The table below lists the gap between filled and empty levels and maximum atomic spin moment of 9 point defects in crystals that contain oxygen. All values were calculated with mBJ in VASP. Before these calculations, all structures were relaxed with LDA.

<table>
<tr><th>crystal</th><th>crystal structure</th><th>defect</th><th>gap between filled and empty levels (eV)</th><th>max. spin moment of an atom (μB)</th></tr>
<tr><td>HfSn3O8</td><td>C2/m</td><td>N-doped, cell of 24 atoms</td><td>3.812</td><td>0.636</td></tr>
<tr><td>LiAlC2O6</td><td>R-3</td><td>P-doped, cell of 40 atoms</td><td>3.798</td><td>0.436</td></tr>
<tr><td>In2Si2O7</td><td>C2/m</td><td>14.3% N</td><td>3.487</td><td>0.602</td></tr>
<tr><td>SiO2</td><td>P4_2/mnm</td><td>Nb-doped, cell of 24 atoms</td><td>1.881</td><td>0.847</td></tr>
<tr><td>Mg2NbAlO6</td><td>R3</td><td>Ge-doped, cell of 40 atoms</td><td>0.361</td><td>0.252</td></tr>
<tr><td>Mg2Zn3O5</td><td>Cm</td><td>Ag-doped, cell of 30 atoms</td><td>0.333</td><td>0.369</td></tr>
<tr><td>Mg2ZnO3</td><td>P2/m</td><td>Mg vacancy (site 1 of 3), cell of 23 atoms</td><td>0.069</td><td>0.307</td></tr>
<tr><td>Mg7ZnO8</td><td>Cmmm</td><td>Mg vacancy (site 3 of 3), cell of 31 atoms</td><td>0.026</td><td>0.427</td></tr>
<tr><td>Zn2GeSnO6</td><td>R3</td><td>25% Li</td><td>0.000</td><td>0.123</td></tr>
</table>

A larger gap between filled and empty levels usually goes together with a larger maximum atomic spin moment in this table. The tendency does not hold for Ge-doped Mg2NbAlO6 and the Mg vacancy in Mg7ZnO8: Ge-doped Mg2NbAlO6 has the larger gap between filled and empty levels, 0.361 eV against 0.026 eV, but a smaller maximum atomic spin moment, 0.252 μB against 0.427 μB.